The table that follows gathers 11 crystals with the cubic perovskite structure together with their minimum direct gaps. The values are not measured but calculated, with PBE0@PBE as implemented in GPAW. Before these calculations, I relaxed the structures with a different method, PBE. The mean atomic mass is derived from the formula of each crystal and not from the calculations.

| crystal | mean atomic mass (u) | minimum direct gap (eV) |
|---|---|---|
| YAlO3 | 32.78 | 6.1 |
| LaAlO3 | 42.78 | 6.0 |
| SrZrO3 | 45.37 | 6.2 |
| KCdCl3 | 51.57 | 4.5 |
| BaZrO3 | 55.31 | 6.0 |
| SiPbO3 | 56.66 | 4.9 |
| BaSnO3 | 60.81 | 3.1 |
| PbZrO3 | 69.28 | 4.2 |
| SnPbO3 | 74.78 | 4.5 |
| HfPbO3 | 86.74 | 4.2 |
| RbPbBr3 | 106.48 | 2.9 |

The largest minimum direct gap in the table belongs to SrZrO3 and the smallest to RbPbBr3. There is a tendency, though not a strict one, for the minimum direct gap to decrease as the mean atomic mass increases. A counterexample: SnPbO3 (mean atomic mass 74.78 u, minimum direct gap 4.5 eV) and BaSnO3 (mean atomic mass 60.81 u, minimum direct gap 3.1 eV). The mean atomic mass of SnPbO3 is higher, yet its minimum direct gap is larger. The 5 crystals that contain lead have a mean minimum direct gap of 4.1 eV, the others one of 5.3 eV.